Mean nearest-neighbour distance and net spin moment per atom in a set of crystals of space group Pmc2_1

The values in the following table are mean nearest-neighbour distance and net spin moment per atom for 9 crystals of space group Pmc2_1, all computed with PBEsol in VASP 6.6.1.

| crystal | mean nearest-neighbour distance (Å) | net moment per atom (μB) |
|---|---|---|
| Fe2CoNiB4 | 1.955 | 0.152 |
| TiVO4 | 1.816 | 0.162 |
| HfVO4 | 1.865 | 0.166 |
| Co4SiGe | 2.306 | 0.187 |
| Mg3CoSi2O8 | 1.762 | 0.214 |
| CdCuO2 | 1.995 | 0.244 |
| FeCoB2 | 1.951 | 0.254 |
| Mg3FeSi2O8 | 1.762 | 0.286 |
| CrFeAs2 | 2.347 | 0.534 |

Knowing the net spin moment per atom of a crystal here says little about its mean nearest-neighbour distance.